Here you find calculated effective hole mass, effective electron mass and band gap for 6 crystals that contain hafnium. The method is AM05, and the program is VASP 6.6.1. Structure relaxation was a separate step. It used another method, PBEsol. The mean atomic mass does not come from the calculations. You can get it from the formula alone. Whether all of these crystals can be made is not clear from these calculations. Some of them exist only on paper.

| crystal | structure | hole mass (mₑ) | electron mass (mₑ) | band gap (eV) | mean atomic mass (u) |
|---|---|---|---|---|---|
| HfSi7C8 | P3m1 | 0.8 | 1.236 | 0.889 | 29.4 |
| HfTiSiSnO8 | Pmmm | 2.2 | 0.839 | 1.382 | 41.8 |
| ZrHfSiSnO8 | Pmmm | 2.3 | 0.489 | 1.700 | 45.4 |
| HfSiSn2O8 | P3m1 | 3.2 | 0.705 | 2.892 | 47.7 |
| HfZnCdSnO6 | R3 | 2.1 | 0.282 | 2.272 | 57.1 |
| RbLaHf2S6 | P4/mmm | 0.7 | 0.242 | 0.350 | 77.4 |

Of all crystals in the table, HfSi7C8 has the largest effective electron mass (1.236 mₑ). RbLaHf2S6 has the smallest effective electron mass (0.242 mₑ). Compare the mean atomic mass and effective electron mass columns. Mostly, where the mean atomic mass is higher, the effective electron mass is smaller. Take HfSiSn2O8 and ZrHfSiSnO8. The mean atomic mass of HfSiSn2O8 is higher (47.7 u vs. 45.4 u), but its effective electron mass is larger (0.705 mₑ vs. 0.489 mₑ). This goes against the trend.